# Density, maximum atomic spin moment and volume per atom of crystals of three elements

Below, the density, maximum atomic spin moment and volume per atom of 10 crystals of three elements are shown. These values were obtained from r2SCAN calculations in VASP 6.6.1. The mean atomic mass is fixed by the formula. It is not obtained from the calculations.

```
crystal	density (g/cm³)	max. spin moment of an atom (μB)	volume per atom (Å³)	mean atomic mass (u)
Eu2AlHg (Heusler)	7.853	6.5	28.096	133
Gd2CuO4 (I4/mmm)	8.210	6.7	12.772	63
TiV3O8 (Pm)	2.901	1.1	15.679	27
Cs3MnBr5 (I4/mcm)	3.902	4.4	40.344	95
BaCoF4 (Cmc2_1)	5.082	2.8	14.826	45
SrCo3O4 (P4/mmm)	5.053	2.7	13.491	41
KFeF3 (P4/mmm)	3.688	3.7	13.680	30
MnAlCo2 (P4_2/mmc)	7.260	3.1	11.424	50
CrCoGe (P6_3/mmc)	8.072	2.9	12.588	61
TaFeO4 (Cmm2)	7.450	4.2	11.174	50
```

Of all entries, the maximum atomic spin moment of Gd2CuO4 is largest (6.7 μB). That of TiV3O8 is smallest (1.1 μB). Crystals with a higher mean atomic mass mostly have a larger maximum atomic spin moment as well. This is a tendency, not a strict rule. BaCoF4 is an exception. Its mean atomic mass is higher than that of KFeF3 (45 u against 30 u). Yet its maximum atomic spin moment, 2.8 μB, is smaller than that of KFeF3, 3.7 μB. The crystals that contain cobalt number 4. A mean maximum atomic spin moment of 2.9 μB is found for them, against 4.4 μB for the rest.